**Magnesium-doped crystals that contain oxygen, calculated substitution energy, maximum gap near the Fermi level, change in volume per atom and distance to the site's neighbours**

Calculated values of substitution energy, maximum gap near the Fermi level, change in volume per atom and distance to the site's neighbours for 6 magnesium-doped crystals that contain oxygen follow. Method: PBE. Program: unnamed code.

| crystal | crystal structure | defect | substitution energy (eV) | max. gap near the Fermi level (eV) | change in volume (%) | mean distance to neighbours (Å) |
|---|---|---|---|---|---|---|
| NaCuO2 | C2/m | Mg-doped, cell of 48 atoms | −1.84 | 0.399 | −2.12 | 2.1940 |
| Zn2In2CdO6 | R3m | Mg-doped, cell of 44 atoms | −2.55 | 0.586 | −0.11 | 2.0714 |
| InGaZnO4 | R3m | Mg-doped, cell of 49 atoms | −2.57 | 1.252 | −0.07 | 2.0179 |
| Na2O | antifluorite | Mg-doped, cell of 48 atoms | −0.60 | 1.700 | 0.77 | 2.1033 |
| AlInO3 | P6_3/mmc | Mg-doped, cell of 30 atoms | 2.56 | 2.131 | 2.06 | 2.0606 |
| ScB3O6 | C2 | Mg-doped, cell of 40 atoms | 4.33 | 4.515 | 0.42 | 2.2348 |

The substitution energy is highest for Mg-doped ScB3O6 and lowest for Mg-doped InGaZnO4, at 4.33 eV and −2.57 eV. Where the maximum gap near the Fermi level is larger, the substitution energy is mostly higher as well. Against this, Mg-doped InGaZnO4 has a larger maximum gap near the Fermi level than Mg-doped NaCuO2 (1.252 eV against 0.399 eV) but a lower substitution energy (−2.57 eV against −1.84 eV).

The energies given are for neutral defects, taking the pure elements as the source and sink of exchanged atoms.